Calculations with PBEsol in VASP supplied the band gaps shown for the 14 crystals that contain oxygen in this table. The crystal structures used here had been relaxed beforehand with PBE. The mean atomic mass in the table is not a calculated result but follows directly from the chemical formula. With PBEsol, calculated band gaps tend to fall below the measured values.

| crystal | structure | band gap (eV) | mean atomic mass (u) |
|---|---|---|---|
| BaCaTi2O6 | P4/mmm | 1.715 | 36.9 |
| ScNbO4 | I4_1/a | 3.310 | 33.6 |
| Ag2O | CdI2 type | 0.000 | 77.2 |
| SrZr2PbO6 | Pmm2 | 3.249 | 57.3 |
| KSrZrBiO6 | F-43m | 1.193 | 52.3 |
| NaNbO3 | R3c | 2.793 | 32.8 |
| Zr2Ge2SO | P4mm | 0.000 | 62.6 |
| Hf2SiSnO8 | I-4m2 | 3.257 | 52.6 |
| La2FeCoO6 | Fm-3m | 0.264 | 48.9 |
| AlInHgSe2O2 | C2 | 0.760 | 76.0 |
| SrVZnO4 | I4mm | 0.000 | 38.3 |
| ZrSnPb2O6 | Amm2 | 2.221 | 72.0 |
| Sr2TiNbO6 | P4/mmm | 0.000 | 41.2 |
| HfNb3O8 | Immm | 0.000 | 48.8 |

With a mean atomic mass of 52.3 u for KSrZrBiO6 and 52.6 u for Hf2SiSnO8, the two are close in this respect, whereas the band gap is 1.193 eV for KSrZrBiO6 and 3.257 eV for Hf2SiSnO8. Plotted against each other, the mean atomic mass and the band gap of these crystals scatter without a clear trend.